## Change in volume per atom and substitution energy of point defects in crystals that contain aluminium

The table lists change in volume per atom and substitution energy for 14 point defects in crystals that contain aluminium. All values were calculated with MACE-MPA-0 in MACE.

```
crystal	crystal structure	defect	change in volume (%)	substitution energy (eV)
AlCu	C2/m	Co-doped, cell of 30 atoms	-0.74	-0.8
Al4Ga4As5P3	Pm	S-doped, cell of 32 atoms	-0.45	-0.4
TiAl6W	P4/mmm	V-doped, cell of 32 atoms	0.14	-0.3
Al4Ag3	I4/mmm	Au-doped, cell of 35 atoms	0.03	-0.1
Al2CdTe4	I4_1/amd	Ga-doped, cell of 28 atoms	-1.31	0.1
Al6Ge5	R-3c	Ga-doped, cell of 66 atoms	0.01	0.2
ZrAl3	I4/mmm	Ge-doped, cell of 32 atoms	0.05	0.3
Al2Cu	CdI2 type	Si-doped, cell of 27 atoms	-0.69	0.4
ScAlN2	P3m1	Se-doped, cell of 36 atoms	3.52	2.1
Sc2Al2InN5	R3m	Zn-doped, cell of 40 atoms	1.03	2.9
Al4GaInN6	P3m1	Zn-doped, cell of 36 atoms	0.74	3.4
Al3GaIn2N6	P3m1	C-doped, cell of 36 atoms	0.60	3.6
Al2SiO5	Pnnm	Zn-doped, cell of 32 atoms	2.42	5.3
Sc4AlInN6	C2	Si-doped, cell of 48 atoms	3.59	5.6
```

For the change in volume per atom, Ga-doped Al2CdTe4 marks the low end of the table and Si-doped Sc4AlInN6 the high end. On the whole, the substitution energy follows the change in volume per atom upward. The tendency does not hold for V-doped TiAl6W and Si-doped Al2Cu. V-doped TiAl6W has a larger change in volume per atom (0.14 % vs. -0.69 %). Its substitution energy is nonetheless lower (-0.3 eV vs. 0.4 eV). S-doped Al4Ga4As5P3 and Ga-doped Al2CdTe4 form one more exception. S-doped Al4Ga4As5P3 has the larger change in volume per atom of the two, -0.45 % against -1.31 %. Its substitution energy is lower all the same, -0.4 eV against 0.1 eV. The mean change in volume per atom is 2.71 % among the 3 crystals that contain scandium. It is 0.07 % among the others.

The defects are neutral. Their energies are for atoms exchanged with the pure elements.